## Computed band gap, minimum optical phonon frequency and net spin moment per atom for crystals that contain oxygen

For 6 crystals that contain oxygen, the table gives the band gap, minimum optical phonon frequency and net spin moment per atom as PBE calculations in the unnamed code yield them.

| crystal | structure | band gap (eV) | min. optical phonon at Γ (cm⁻¹) | net moment per atom (μB) |
|---|---|---|---|---|
| KTi2FeO6 | P4/mmm | 0.00 | -273.9 | 0.500 |
| LaTiAl2O6 | R32 | 0.00 | -210.9 | 0.100 |
| Sr2HfRuO6 | C2/m | 0.00 | 49.4 | 0.200 |
| MnIn2O4 | spinel | 0.21 | 79.4 | 0.000 |
| Gd2O3 | R-3c | 3.16 | 104.4 | 2.800 |
| VCr2AlO6 | R3 | 0.20 | 232.7 | 0.800 |

On the whole, the minimum optical phonon frequency grows with the band gap: where the band gap is larger, the minimum optical phonon frequency is mostly higher too. One exception involves MnIn2O4 and VCr2AlO6. Although MnIn2O4 has the larger band gap, with 0.21 eV against 0.20 eV, its minimum optical phonon frequency of 79.4 cm⁻¹ is lower than that of VCr2AlO6, 232.7 cm⁻¹.

Whenever the table gives a negative phonon frequency, it represents an imaginary one, and the corresponding structure is not stable in this form.